## Table: volume per atom and lattice parameter c of crystals of space group Pmm2 that contain phosphorus

Here you find 6 crystals of space group Pmm2 that contain phosphorus, each with its volume per atom and lattice parameter c. These numbers come from vdW-DF-cx calculations run in SIESTA 5.4.2.

```
crystal,volume per atom (Å³),c (Å)
BaPbPI,46.455,8.386
SrPbPI,43.429,8.378
CaPbPI,40.155,8.253
In4As3P,28.387,6.088
GaInSbP,27.661,6.084
CdHgPBr,29.315,5.864
```

- The largest lattice parameter c in the table belongs to BaPbPI, with 8.386 Å, and the smallest to CdHgPBr, with 5.864 Å.
- On the whole, a larger volume per atom tends to come with a larger lattice parameter c.
- This does not hold for CdHgPBr and In4As3P. The volume per atom of CdHgPBr is larger (29.315 Å³ against 28.387 Å³), but its lattice parameter c of 5.864 Å is smaller than the 6.088 Å of In4As3P.
- Averaged over the 3 crystals that contain lead, the lattice parameter c is 8.339 Å. For the remaining crystals the mean is 6.012 Å.
- The lattice parameter c increases step by step through the series CaPbPI 8.253 Å, SrPbPI 8.378 Å, BaPbPI 8.386 Å.